This table collects outward shift of the neighbours and defect formation energy for 9 point defects in crystals that contain manganese, each calculated with PBEsol in VASP.

| crystal | crystal structure | defect | mean outward shift of neighbours (Å) | defect formation energy (eV) |
|---|---|---|---|---|
| MnBe2 | P6_3/mmc | Be vacancy (site 1 of 2), cell of 35 atoms | -0.056 | 2.02 |
| MnInNi2 | Heusler | Mn vacancy, cell of 31 atoms | 0.043 | 1.47 |
| Mn2SO | R-3m | O vacancy, cell of 27 atoms | -0.097 | 3.42 |
| CsMnCl3 | R3m | Cs vacancy (site 3 of 3), cell of 29 atoms | 0.037 | 3.93 |
| MnB2 | P6/mmm | Mn-on-B antisite, cell of 24 atoms | 0.090 | 2.81 |
| MnSe | NiAs type | Mn vacancy, cell of 35 atoms | 0.018 | -0.64 |
| Mg3Mn2O5 | C2/m | Mn-on-Mg antisite (site 1 of 2), cell of 30 atoms | 0.050 | 3.32 |
| MnO2 | rutile | Mn vacancy, cell of 23 atoms | 0.124 | 7.39 |
| Sr2MnO4 | I4/mmm | Mn-on-Sr antisite, cell of 28 atoms | -0.062 | 4.74 |

The outward shift of the neighbours is largest for the Mn vacancy in MnO2 and smallest for the O vacancy in Mn2SO, at 0.124 Å and -0.097 Å respectively. No clear trend links outward shift of the neighbours to defect formation energy in this set.